# Calculated longitudinal speed of sound and Poisson's ratio of crystals that contain nitrogen

Calculated longitudinal speed of sound and Poisson's ratio are tabulated for 14 crystals that contain nitrogen. Calculations were done with PET-OMat-S in UPET 0.3.1. Mean atomic masses are taken from the formulas, not from the calculations.

```json
[
  {"crystal": "Zr3BiN (Cmcm)", "longitudinal speed of sound (km/s)": 4.414, "mean atomic mass (u)": 99, "Poisson's ratio": 0.3253},
  {"crystal": "HfGeN2 (C2/m)", "longitudinal speed of sound (km/s)": 4.926, "mean atomic mass (u)": 70, "Poisson's ratio": 0.2601},
  {"crystal": "AlIn5P2N4 (Cm)", "longitudinal speed of sound (km/s)": 5.230, "mean atomic mass (u)": 60, "Poisson's ratio": 0.2992},
  {"crystal": "ScBiN2 (C2/m)", "longitudinal speed of sound (km/s)": 5.506, "mean atomic mass (u)": 70, "Poisson's ratio": 0.2325},
  {"crystal": "GaFe3N (Pm-3m)", "longitudinal speed of sound (km/s)": 6.039, "mean atomic mass (u)": 50, "Poisson's ratio": 0.1810},
  {"crystal": "Sc3InN (Pm-3m)", "longitudinal speed of sound (km/s)": 6.639, "mean atomic mass (u)": 53, "Poisson's ratio": 0.1847},
  {"crystal": "Zr2HfN3 (P-3m1)", "longitudinal speed of sound (km/s)": 6.685, "mean atomic mass (u)": 67, "Poisson's ratio": 0.2682},
  {"crystal": "Zr5Hf2N7 (C2/m)", "longitudinal speed of sound (km/s)": 6.782, "mean atomic mass (u)": 65, "Poisson's ratio": 0.2694},
  {"crystal": "ZrMoN2 (P4/mmm)", "longitudinal speed of sound (km/s)": 6.992, "mean atomic mass (u)": 54, "Poisson's ratio": 0.3501},
  {"crystal": "YSc2InN4 (I-4m2)", "longitudinal speed of sound (km/s)": 7.461, "mean atomic mass (u)": 44, "Poisson's ratio": 0.2249},
  {"crystal": "Si5PbN8 (Pm)", "longitudinal speed of sound (km/s)": 7.585, "mean atomic mass (u)": 33, "Poisson's ratio": 0.2470},
  {"crystal": "V5W2N7 (P-6m2)", "longitudinal speed of sound (km/s)": 8.310, "mean atomic mass (u)": 51, "Poisson's ratio": 0.2345},
  {"crystal": "Ti5CN4 (Immm)", "longitudinal speed of sound (km/s)": 9.688, "mean atomic mass (u)": 31, "Poisson's ratio": 0.2386},
  {"crystal": "B4PN3 (P-43m)", "longitudinal speed of sound (km/s)": 13.703, "mean atomic mass (u)": 15, "Poisson's ratio": 0.1572}
]
```

The longitudinal speed of sound ranges from 4.414 km/s for Zr3BiN to 13.703 km/s for B4PN3. A higher longitudinal speed of sound mostly goes with a lower mean atomic mass here. The trend is not followed by Zr5Hf2N7 and GaFe3N. The longitudinal speed of sound of Zr5Hf2N7 is higher (6.782 km/s, against 6.039 km/s for GaFe3N), while the mean atomic mass of Zr5Hf2N7, at 65 u, is higher than the 50 u of GaFe3N.